For 10 crystals of space group P-43m I calculated the density and band gap with LDA, using GPAW, and collected the results in the table below.

| crystal | density (g/cm³) | band gap (eV) |
|---|---|---|
| Si7C | 2.56 | 0.000 |
| Si3As4 | 4.39 | 0.196 |
| Mg3Cd5Si4 | 5.10 | 0.000 |
| AlIn3As4 | 5.38 | 0.242 |
| Ge3As4 | 5.54 | 0.000 |
| Sn3As4 | 5.94 | 0.424 |
| Mg4NiAg3Sb4 | 6.50 | 0.000 |
| NbCu3Te4 | 6.85 | 0.854 |
| LuY3Ni4Sb4 | 8.20 | 0.288 |
| Ti4CoIr3Sb4 | 10.17 | 0.866 |

On the whole, density and band gap rise together here. Where the density is higher, the band gap is usually larger as well. For Mg4NiAg3Sb4 and AlIn3As4, the density is 6.50 g/cm³ and 5.38 g/cm³, and the band gap is 0.000 eV and 0.242 eV. Here the crystal with the higher density has the smaller band gap, against the tendency. One thing to watch: band gaps from LDA usually fall short of measured ones. As a rule, LDA underestimates volumes slightly, so the densities come out slightly high.